We ran r2SCAN calculations in the unnamed code for 10 films that contain tantalum. The table gives the resulting work function and mean nearest-neighbour distance for each of them.

| crystal | crystal structure | film | work function (eV) | mean nearest-neighbour distance (Å) |
|---|---|---|---|---|
| TaWC(11-20) | P3m1 | 7.7 Å | 3.917 | 2.0964 |
| TaWMo2(010) | Cmm2 | 4.6 Å | 4.589 | 2.5718 |
| TaNb4Mo5(110) | P4/mmm | 9.0 Å | 4.511 | 2.7223 |
| TaNb2N3(10-10) | R32 | 5.9 Å | 4.151 | 2.1104 |
| Ta6Al7(10-11) | R-3m | 4.4 Å | 4.146 | 2.5937 |
| TiTaNbC3(11-20) | P3m1 | 6.2 Å | 4.003 | 2.0834 |
| TaVC2(110) | P4/mmm | 4.4 Å | 3.460 | 2.0581 |
| ZrTa2C3(10-10) | P-3m1 | 11.0 Å | 4.488 | 2.1145 |
| TaMo3N4(10-10) | P-3m1 | 9.9 Å | 4.663 | 2.1298 |
| TiTaSi2(100) | – | 10 Å, Ti at the surface | 4.050 | 2.5710 |

TaNb4Mo5(110) stands out with the largest mean nearest-neighbour distance in the table (2.7223 Å), and TaVC2(110) has the smallest mean nearest-neighbour distance (2.0581 Å). Crystals with a larger work function mostly have a larger mean nearest-neighbour distance as well, though the trend is not strict.

Compare TaMo3N4(10-10) with Ta6Al7(10-11): the work function is larger for TaMo3N4(10-10) (4.663 eV against 4.146 eV), while the mean nearest-neighbour distance is smaller (2.1298 Å against 2.5937 Å). The work function hardly separates TaNb2N3(10-10) from Ta6Al7(10-11) (4.151 eV against 4.146 eV), while the mean nearest-neighbour distance does, at 2.1104 Å and 2.5937 Å.